# Volume per atom and shear modulus of crystals that contain indium

The volume per atom and shear modulus of 17 crystals that contain indium, calculated at the SevenNet-0 level with SevenNet, are listed in the table. Mean atomic masses were obtained from the formulae rather than from the calculations.

| crystal | structure | volume per atom (Å³) | mean atomic mass (u) | shear modulus (GPa) |
|---|---|---|---|---|
| In8Cu2AgAu | P422 | 21.9 | 112.54 | 3.36 |
| In2CuAu3 | P4mm | 18.7 | 147.35 | 8.37 |
| Ba3InCdSb4 | Cm | 36.7 | 125.14 | 8.48 |
| In2BiAs | P-4m2 | 34.7 | 128.39 | 9.36 |
| In6As5P | Cm | 29.0 | 91.21 | 18.05 |
| In3As2P | Imm2 | 28.3 | 87.55 | 19.56 |
| Zn2InAgS4 | I-42m | 22.6 | 60.21 | 20.53 |
| In2AsP | P3m1 | 27.8 | 83.88 | 23.27 |
| AlInAsP | Pmn2_1 | 24.6 | 61.92 | 26.38 |
| In5AsP4 | Imm2 | 26.9 | 77.29 | 26.88 |
| Ga3InAs2P2 | Fmm2 | 23.4 | 66.97 | 27.80 |
| AlGaInP3 | P3m1 | 22.6 | 50.74 | 29.15 |
| ScIn2Cu3O6 | C2/m | 13.9 | 46.77 | 29.61 |
| Y3AlIn2N6 | P3m1 | 16.5 | 50.62 | 35.94 |
| In2SiGeO7 | Cm | 12.9 | 40.21 | 48.07 |
| Sc2Al3In2N7 | R3m | 10.6 | 35.61 | 81.94 |
| YSc4InN6 | C2/m | 12.3 | 38.97 | 94.07 |

A higher mean atomic mass is generally accompanied by a lower shear modulus, although the trend is not strict. An exception is provided by In5AsP4 and Zn2InAgS4: In5AsP4 has the higher mean atomic mass (77.29 u against 60.21 u), yet its shear modulus is higher (26.88 GPa against 20.53 GPa). The 3 crystals that contain nitrogen show a mean shear modulus of 70.65 GPa, compared with 21.35 GPa for the remaining ones. With 94.07 GPa, the shear modulus of YSc4InN6 is the highest in the set. The lowest shear modulus, 3.36 GPa, is calculated for In8Cu2AgAu.